Calculated distance to the site's neighbours and change in volume per atom of point defects in crystals that contain oxygen

The distance to the site's neighbours and change in volume per atom of 11 point defects in crystals that contain oxygen were computed with MACE-MPA-0. MACE 0.3.16 was used for all runs, and the table shows the results.

```
crystal	crystal structure	defect	mean distance to neighbours (Å)	change in volume (%)
ZrTi2Pb3O9	Cmm2	Ta-doped, cell of 30 atoms	1.866	-3.56
PbO2	Pbcn	In-doped, cell of 24 atoms	2.193	-1.33
SrZrTeO6	P312	Ti-doped, cell of 54 atoms	1.995	-1.25
TiO2	I4_1/amd	12.5% H	2.004	-0.95
SrRuP2O8	C2/m	12.5% N	1.656	-0.48
Sr2CuTeO6	I4/m	8.33% N	1.959	-0.41
SrFeO3	cubic perovskite	14.3% La	2.715	0.19
Zn2Al3GaO8	R-3m	Li-doped, cell of 28 atoms	1.994	0.27
Re2MoO9	Cmmm	N-doped, cell of 24 atoms	1.862	0.47
LaNbO4	I4_1/a	Hf-doped, cell of 48 atoms	1.990	0.72
Ca2SiO4	I4/mmm	2.78% Se	2.266	5.36
```

The distance to the site's neighbours ranges from 1.656 Å for SrRuP2O8 with 12.5% N to 2.715 Å for SrFeO3 with 14.3% La. Across these crystals, the change in volume per atom says little about the distance to the site's neighbours.